### Table of sheets that contain selenium with ionisation energy and electron affinity

For 17 sheets that contain selenium I ran HSE06 calculations in VASP. The table gives the resulting ionisation energy and electron affinity. All structures had been relaxed with PBE+D3(BJ) first.

```
crystal	form	ionisation energy (eV)	electron affinity (eV)
TiSe2	single layer	6.66	5.27
GeAsSe	single layer	6.24	3.47
Bi2Se3	parallel, Se over Bi	5.95	4.89
MoSe2	turned 180°, Se over Mo	5.47	3.83
Sb4Te4SeS	2 layers	4.93	4.26
Sb2TeSe2	2 layers	5.34	4.63
HfSe2	3 layers	5.93	4.89
Sn2Se3S	single layer	6.62	5.18
ZrSeS	2 layers	6.22	4.97
WSe2	single layer	5.46	3.31
Sb2Te2Se	single layer	5.12	4.14
Ga2TeSe	2 layers	5.80	3.96
PtSe2	parallel, Se over Se	5.79	4.41
ZrSe2	4 layers	5.95	5.10
SnSe2	3 layers	6.41	5.14
InSe	3 layers	5.86	4.39
Bi2Te2Se	single layer	5.75	4.36
```

- The electron affinity is largest for TiSe2, with 5.27 eV, and smallest for WSe2, with 3.31 eV.
- Crystals with a higher ionisation energy mostly have a larger electron affinity too.
- Compare GeAsSe and Sb2TeSe2. The ionisation energy of GeAsSe is higher (6.24 eV against 5.34 eV), but its electron affinity, 3.47 eV, is smaller than that of Sb2TeSe2, 4.63 eV.
- GeAsSe and ZrSeS have nearly the same ionisation energy, 6.24 eV and 6.22 eV, but clearly different electron affinities: 3.47 eV and 4.97 eV.